# Computed values of effective electron mass, band gap, mean nearest-neighbour distance and ionisation energy for single layers

For 8 single layers, the effective electron mass, band gap, mean nearest-neighbour distance and ionisation energy were computed at the LDA level with SIESTA. The results are collected in the table.

| crystal | electron mass (mₑ) | band gap (eV) | mean nearest-neighbour distance (Å) | ionisation energy (eV) |
|---|---|---|---|---|
| PbF4 | 1.07 | 2.32 | 2.0497 | 10.63 |
| PbBrF | 0.42 | 2.85 | 2.7049 | 7.17 |
| PtS2 | 0.37 | 1.80 | 2.3761 | 6.65 |
| ZrHf2S6 | 0.40 | 0.93 | 2.5132 | 6.45 |
| In4Te2SeS | 0.19 | 1.50 | 2.6468 | 5.87 |
| Cu2WS4 | 1.21 | 1.69 | 2.2445 | 5.83 |
| BaSb2Te4 | 0.11 | 0.86 | 3.1083 | 5.49 |
| MoTe4Br | 0.33 | 0.86 | 2.7770 | 5.26 |

- A mean band gap of 1.07 eV is found for the 3 crystals that contain tellurium, compared with 1.92 eV for the remainder.
- Where the band gap is larger, the ionisation energy is, as a rule, higher too.
- This tendency is not followed by Cu2WS4 and ZrHf2S6. Although Cu2WS4 has the larger band gap (1.69 eV against 0.93 eV), its ionisation energy is lower (5.83 eV against 6.45 eV).